**Computed values for crystals that contain oxygen: minimum direct gaps**

The table lists the minimum direct gaps of 12 crystals that contain oxygen, calculated with LDA in GPAW 26.7.0. The structures used here come from an earlier relaxation with PBE. The mean atomic mass is simply worked out from the formula, not obtained from the calculations.

| crystal | structure | minimum direct gap (eV) | mean atomic mass (u) |
|---|---|---|---|
| HfSiGeO6 | P2 | 4.27 | 42 |
| ZrHf3O8 | C222 | 4.12 | 63 |
| ScAl2GaO6 | R3 | 4.10 | 26 |
| SrLuGaO4 | I4mm | 3.59 | 57 |
| GaHO2 | Pnnm | 3.01 | 26 |
| Zr2HfTiO8 | Cmmm | 2.45 | 45 |
| ZrHfTi2O8 | Cmm2 | 2.21 | 41 |
| K2TaNbO6 | R3m | 2.18 | 45 |
| Pb2Br2O | Cmmm | 1.50 | 118 |
| WMoTeO9 | P3m1 | 1.46 | 46 |
| Au2O3 | Fdd2 | 1.03 | 88 |
| SiGeSn2O8 | Immm | 1.03 | 39 |

Among the crystals, 3 contain gallium. Their mean minimum direct gap is 3.57 eV, while the other crystals have a mean of 2.25 eV. Comparing the mean atomic mass with the minimum direct gap, no clear pattern appears in these data.